Calculations with HSEsol, run in the unnamed plane-wave code, provide the bulk modulus and minimum optical phonon frequency of the 6 crystals of three elements in the table below.

```
crystal,structure,bulk modulus (GPa),min. optical phonon at Γ (cm⁻¹)
SrNiBr6,R-3m,11.9,-32.07
Fe2PtSn,F-43m,174.0,147.57
Y3ZnN,Pm-3m,90.0,94.23
Y3CdN,Pm-3m,91.9,104.28
SrNiCl6,R-3m,14.0,-38.76
MgScCu2,Heusler,84.9,94.14
```

- The minimum optical phonon frequency ranges from -38.76 cm⁻¹ for SrNiCl6 to 147.57 cm⁻¹ for Fe2PtSn.
- Crystals with a higher minimum optical phonon frequency mostly have a higher bulk modulus as well.
- Compare SrNiBr6 with SrNiCl6: the minimum optical phonon frequency is -32.07 cm⁻¹ for SrNiBr6 and -38.76 cm⁻¹ for SrNiCl6, while the bulk modulus is 11.9 GPa and 14.0 GPa. So the crystal with the higher minimum optical phonon frequency here has the lower bulk modulus.

We write imaginary phonon frequencies as negative values in the table. When one appears, the structure is not stable in the form shown.